The 10 crystals that contain selenium in the following table are characterised by their mean nearest-neighbour distance, density and minimum direct gap, each value being the result of a calculation with r2SCAN+rVV10 in the unnamed plane-wave code.

```
crystal           mean nearest-neighbour distance (Å)  density (g/cm³)  minimum direct gap (eV)
SnSeO4 (Pnma)                                    1.74             4.77                     3.53
GaSe (P6_3mc)                                    2.44             5.03                     1.44
ZnCdSe2 (R3m)                                    2.51             5.51                     1.17
As2Se3 (Pnma)                                    2.43             5.17                     0.96
GePbSe2 (P4mm)                                   2.76             6.94                     0.85
WMo3Te7Se (P3m1)                                 2.69             7.99                     0.82
As2Se3 (C2/m)                                    2.48             5.32                     0.82
CaSe2 (I4/mmm)                                   2.63             4.15                     0.81
Pb7SeS6 (C2/m)                                   2.97             7.68                     0.58
Hf2TiSe6 (P-3m1)                                 2.63             6.70                     0.38
```

Of the crystals listed, Pb7SeS6 has the largest mean nearest-neighbour distance, 2.97 Å, and SnSeO4 the smallest, at 1.74 Å. Comparing the density with the mean nearest-neighbour distance, one finds that the two mostly rise together, a higher density going with a larger mean nearest-neighbour distance in most of the table. Compare As2Se3 (Pnma) and CaSe2. Although the density of As2Se3 (Pnma) is higher (5.17 g/cm³ against 4.15 g/cm³), its mean nearest-neighbour distance (2.43 Å) is smaller than the 2.63 Å of CaSe2.